**Status of the work function and density of states near the Fermi level calculations for films that contain silicon**

In this round I calculated work function and density of states near the Fermi level for 9 films that contain silicon using VASP 6.6.1 with r2SCAN+rVV10, and I list the values here. All structures were relaxed beforehand with PBE, and I kept them fixed for the calculations reported here.

\begin{tabular}{lrrrr}
\hline
crystal & crystal structure & film & work function (eV) & DOS within 0.2 eV of the Fermi level (states/eV per atom) \\
\hline
BaSi2(110) & I4\_1/amd & 8.3 Å & 3.2 & 0.49 \\
LaNiSi2(001) & Cmcm & 8.2 Å & 3.9 & 0.55 \\
LaRhSi3(100) & I4mm & 8.6 Å & 4.1 & 0.43 \\
NbSiC2(11-20) & R3m & 8.0 Å & 4.1 & 0.25 \\
Ta2NbSi6(001) & C222 & 13.2 Å & 4.3 & 0.63 \\
Ta3Si4Ge2(001) & C2 & 6.7 Å & 4.3 & 0.75 \\
WSiGe(001) & Cmcm & 11.6 Å & 4.4 & 0.56 \\
ZrTiSi4(010) & P2\_1/m & 7.3 Å & 4.5 & 0.42 \\
CoNiSiGe(100) & P2\_1 & 9.1 Å & 4.7 & 0.52 \\
\hline
\end{tabular}

I looked for a trend between density of states near the Fermi level and work function but found none that is clear in these data. Of the crystals in the table, Ta3Si4Ge2(001) has the highest density of states near the Fermi level (0.75 states/eV per atom) and NbSiC2(11-20) the lowest density of states near the Fermi level (0.25 states/eV per atom).